Distance to the site's neighbours, change in volume per atom, substitution energy and density of states near the Fermi level for a set of point defects in crystals that contain nickel

The following values of the distance to the site's neighbours, change in volume per atom, substitution energy and density of states near the Fermi level refer to 6 point defects in crystals that contain nickel and were obtained from r2SCAN calculations performed with the unnamed code.

```
crystal  crystal structure                      defect  mean distance to neighbours (Å)  change in volume (%)  substitution energy (eV)  DOS within 0.4 eV of the Fermi level (states/eV per atom)
NiSi2             fluorite  Ga-doped, cell of 24 atoms                             2.49                   4.4                      3.64                                                        0.3
AlNi             CsCl type  Cd-doped, cell of 32 atoms                             2.63                   3.1                      2.70                                                        0.4
Ni                     fcc  Sc-doped, cell of 27 atoms                             2.52                   2.5                     -0.74                                                        1.1
Ni3Si           Cu3Au type  Pd-doped, cell of 32 atoms                             2.52                   1.6                      0.48                                                        0.6
ZnBe6Ni               R-3m  Fe-doped, cell of 32 atoms                             2.45                   1.6                      0.39                                                        0.2
In3Ni2               P-3m1  Pt-doped, cell of 30 atoms                             2.82                   1.3                     -0.83                                                        0.3
```

The substitution energy ranges from -0.83 eV for Pt-doped In3Ni2 to 3.64 eV for Ga-doped NiSi2. Crystals with a higher substitution energy tend, on the whole, to have a larger change in volume per atom as well. The tendency does not hold for Pd-doped Ni3Si and Sc-doped Ni. With a substitution energy of 0.48 eV, Pd-doped Ni3Si exceeds Sc-doped Ni (-0.74 eV) in this respect, but its change in volume per atom of 1.6 % is smaller than that of Sc-doped Ni, which is 2.5 %. Only neutral defects are treated, and the energies assume that atoms are exchanged with the pure elements.